Basal-plane Drude plasma energy, mean nearest-neighbour distance, Fermi velocity and basal-plane product of resistivity and mean free path for a set of crystals of space group R-3m

The table below lists 7 crystals of space group R-3m with their basal-plane Drude plasma energy, mean nearest-neighbour distance, Fermi velocity and basal-plane product of resistivity and mean free path, all calculated with PBEsol in the unnamed code.

| crystal | basal-plane Drude plasma energy (eV) | mean nearest-neighbour distance (Å) | mean Fermi velocity (×10⁵ m/s) | basal-plane product of resistivity and mean free path (×10⁻¹⁶ Ω m²) |
|---|---|---|---|---|
| Zr2C | 4.20 | 2.28 | 3.95 | 12.9 |
| Sc2AsTe | 4.34 | 2.74 | 4.93 | 14.0 |
| Y | 3.40 | 3.49 | 2.71 | 14.4 |
| Y2Si | 2.78 | 2.81 | 2.48 | 20.5 |
| Hf2GaC | 5.11 | 2.41 | 6.10 | 12.8 |
| NaTiSe2 | 3.23 | 2.67 | 2.87 | 15.2 |
| Nb2GaC | 4.89 | 2.33 | 4.88 | 11.8 |

The mean nearest-neighbour distance and the basal-plane product of resistivity and mean free path mostly move together here. A crystal with a larger mean nearest-neighbour distance usually also has a larger basal-plane product of resistivity and mean free path. One exception is Sc2AsTe compared with NaTiSe2: Sc2AsTe has the larger mean nearest-neighbour distance of the two (2.74 Å against 2.67 Å), yet its basal-plane product of resistivity and mean free path is smaller (14.0 ×10⁻¹⁶ Ω m² against 15.2 ×10⁻¹⁶ Ω m²). For the mean nearest-neighbour distance, the range runs from 2.28 Å for Zr2C up to 3.49 Å for Y.